### Computed band gaps across crystals that contain lead

Using GPAW 26.7.0 with PW91, we calculated the band gaps of 11 crystals that contain lead. The results are tabulated here. Geometry relaxation had been carried out with PBEsol before these calculations. Mean atomic mass is derived from composition, not from the calculations.

| crystal | structure | mean atomic mass (u) | band gap (eV) |
|---|---|---|---|
| Ti2SnPbO6 | P4/mmm | 52 | 1.05 |
| PbZrO3 | Pnma | 69 | 2.68 |
| TiSiPb2O6 | Fm-3m | 59 | 1.71 |
| TiSnPb2O6 | I4mm | 68 | 2.49 |
| HfTiPb2O6 | I4mm | 74 | 2.26 |
| GePb2C | P3m1 | 125 | 0.00 |
| GePb6C | Pm | 166 | 0.00 |
| ScTaPb2 | Amm2 | 160 | 0.00 |
| Pb3TeSe2 | P-6m2 | 151 | 0.84 |
| SiPbB2O6 | R-3 | 35 | 4.54 |
| PbBr2 | Pnma | 122 | 3.13 |

On average, band gap is 2.46 eV for the 6 crystals that contain oxygen and 0.79 eV for the rest. A larger band gap mostly goes with a lower mean atomic mass, though not in every case. Compared with Ti2SnPbO6, PbBr2 has a larger band gap (3.13 eV versus 1.05 eV) and yet a higher mean atomic mass (122 u versus 52 u).